Below you find the band gap and effective electron mass for 9 crystals of space group Cmm2. The numbers are calculated values. We used PBEsol in Quantum ESPRESSO 7.5. The mean atomic mass is listed for comparison. It is worked out from the formula alone.

| crystal | band gap (eV) | electron mass (mₑ) | mean atomic mass (u) |
|---|---|---|---|
| NbAg3Te2S2 | 1.047 | 1.0 | 92 |
| Ba3ZrTi2O9 | 2.157 | 0.6 | 50 |
| Ba2CaTi3O9 | 1.926 | 0.6 | 40 |
| Hf2SiGeO8 | 2.760 | 0.6 | 49 |
| ZrSi2GeO8 | 2.441 | 0.5 | 29 |
| Ca2MgHgI2N2 | 0.832 | 0.4 | 73 |
| Sc3Al3Ga2P8 | 0.771 | 0.3 | 38 |
| Ca2MgCdI2N2 | 0.652 | 0.3 | 62 |
| ZnCd3Se2S2 | 0.794 | 0.1 | 78 |

Crystals with a larger effective electron mass tend to have a larger band gap as well. NbAg3Te2S2 and ZrSi2GeO8 break the pattern. NbAg3Te2S2 has the larger effective electron mass, at 1.0 mₑ against 0.5 mₑ. Its band gap, 1.047 eV, is smaller than the 2.441 eV of ZrSi2GeO8. NbAg3Te2S2 has the largest effective electron mass in the table, at 1.0 mₑ. ZnCd3Se2S2 has the smallest effective electron mass, at 0.1 mₑ.